## Films with (110) faces, calculated electron affinity, ionisation energy, mean nearest-neighbour distance and minimum direct gap

The table lists electron affinity, ionisation energy, mean nearest-neighbour distance and minimum direct gap for 7 films with (110) faces, calculated with PBE+D4 in CP2K.

| crystal | crystal structure | film | electron affinity (eV) | ionisation energy (eV) | mean nearest-neighbour distance (Å) | minimum direct gap (eV) |
|---|---|---|---|---|---|---|
| GaP(110) | zinc blende | 11.5 Å | 4.20 | 5.3 | 2.3406 | 1.8 |
| CaSO4(110) | F-43m | 12.0 Å | 2.64 | 7.3 | 1.6253 | 4.6 |
| SrCaSbI(110) | P4/mmm | 6.6 Å | 3.05 | 3.9 | 3.1871 | 0.9 |
| KCl(110) | CsCl type | 13.6 Å | 1.18 | 5.4 | 3.2621 | 4.3 |
| InP(110) | – | 10 Å, P at the surface | 4.04 | 5.1 | 2.5406 | 1.1 |
| In5P3N2(110) | – | 10 Å, N at the surface | 4.59 | 4.8 | 2.3454 | 0.2 |
| CdSe(110) | zinc blende | 4.3 Å | 3.84 | 5.8 | 2.5957 | 2.0 |

A higher ionisation energy tends to go with a larger minimum direct gap. In5P3N2(110) and SrCaSbI(110) break the pattern. The ionisation energy of In5P3N2(110) is higher (4.8 eV against 3.9 eV), but its minimum direct gap is smaller (0.2 eV against 0.9 eV).